Oxygen vacancies: gap between filled and empty levels, defect formation energy, outward shift of the neighbours and maximum shift of a host atom

For 17 oxygen vacancies, we calculated the gap between filled and empty levels, defect formation energy, outward shift of the neighbours and maximum shift of a host atom with PBEsol as implemented in the unnamed code.

```
crystal,crystal structure,defect,gap between filled and empty levels (eV),defect formation energy (eV),mean outward shift of neighbours (Å),max. shift of a host atom (Å)
SiO2,Ima2,"O vacancy (site 2 of 3), cell of 35 atoms",5.723,1.200,-0.30,0.38
Si2GeSnO8,C2,"O vacancy (site 3 of 4), cell of 23 atoms",3.670,3.507,-0.14,0.48
SrSO3,P2_1/m,"O vacancy (site 1 of 2), cell of 29 atoms",2.761,3.630,-0.18,0.19
ZrHfGe2O8,I-4,"O vacancy (site 2 of 2), cell of 23 atoms",2.704,4.011,-0.34,0.35
ScZnAlO4,R3m,"O vacancy (next to 1 Al and 3 Zn), −3% biaxial strain in the (0001) plane, cell of 27 atoms",2.695,3.901,-0.14,0.28
Mg5Cd2O7,C2/m,"O vacancy (site 3 of 4), cell of 41 atoms",1.626,5.257,-0.01,0.68
MgZnO2,Cm,"O vacancy (site 3 of 8), cell of 31 atoms",1.481,4.815,-0.07,0.24
Ti2ZnCdO6,R3,"O vacancy (3-fold site), cell of 39 atoms",1.391,4.690,-0.08,0.62
ZrO2,P4_2/nmc,"O vacancy, cell of 47 atoms",1.087,0.616,-0.09,0.15
Ti2AlCuO6,R3,"O vacancy (site 1 of 2), cell of 39 atoms",0.875,5.036,-0.18,0.86
ZrTiPb2O6,Cm,"O vacancy (next to 2 Zr), cell of 29 atoms",0.752,5.154,0.10,0.36
MgTiO3,C2/m,"O vacancy (4-fold site), cell of 29 atoms",0.522,5.674,0.05,0.10
CoAgO2,P6_3/mmc,"O vacancy, cell of 31 atoms",0.394,3.015,-0.20,0.63
BaHfSO2,P4mm,"O vacancy, cell of 29 atoms",0.319,6.603,0.11,0.11
BaScIO2,Cmcm,"O vacancy, cell of 29 atoms",0.265,6.185,0.11,0.12
BaSrTi2O6,R3m,"O vacancy (5-fold site), cell of 29 atoms",0.000,5.229,0.18,0.25
Ba2CaWO6,I4/m,"O vacancy (6-fold site), cell of 29 atoms",0.000,6.048,0.06,0.11
```

The largest outward shift of the neighbours in the table belongs to the O vacancy in BaSrTi2O6, at 0.18 Å, and the smallest outward shift of the neighbours to the O vacancy in ZrHfGe2O8, at -0.34 Å. The outward shift of the neighbours mostly increases with the defect formation energy, so a higher defect formation energy usually means a larger outward shift of the neighbours. A departure from this pattern appears for the O vacancy in ZrHfGe2O8 and the O vacancy in ZrO2. The defect formation energy is higher for the O vacancy in ZrHfGe2O8 (4.011 eV) than for the O vacancy in ZrO2 (0.616 eV), yet the outward shift of the neighbours is smaller for the O vacancy in ZrHfGe2O8 (-0.34 Å) than for the O vacancy in ZrO2 (-0.09 Å). Separating the 4 crystals that contain barium from the rest gives mean outward shift of the neighbours values of 0.11 Å and -0.12 Å, respectively.

The defects carry no charge. Their energies are referenced to the pure elements, with which atoms are exchanged.